# Calculated volume per atom, effective hole mass, formation energy and density of crystals of three elements

Calculations with r2SCAN in VASP gave the volume per atom, effective hole mass, formation energy and density of 7 crystals of three elements. The table below shows the results.

```
crystal  structure  volume per atom (Å³)  hole mass (mₑ)  formation energy (eV/atom)  density (g/cm³)
Sc2GeS4       Cccm                20.736           0.423                      −1.522             3.33
Ga2BP3        P3m1                17.338           0.246                      −0.281             3.88
ScTlS2    P6_3/mmc                23.255           0.348                      −1.604             5.60
Ta2MoO8       Cmm2                13.863           2.374                      −2.726             6.38
Si3CO8        C2/m                 7.607           1.475                      −1.947             4.08
Sc5AlN6        R32                12.887           0.392                      −1.952             3.61
WMoO6         P2_1                13.741           1.650                      −2.211             5.68
```

Crystals with a higher formation energy mostly have a lower density. ScTlS2 goes against this tendency when set beside Sc5AlN6. Its formation energy is higher (−1.604 eV/atom against −1.952 eV/atom). Its density is higher (5.60 g/cm³ against 3.61 g/cm³). The density ranges from 3.33 g/cm³ for Sc2GeS4 to 6.38 g/cm³ for Ta2MoO8.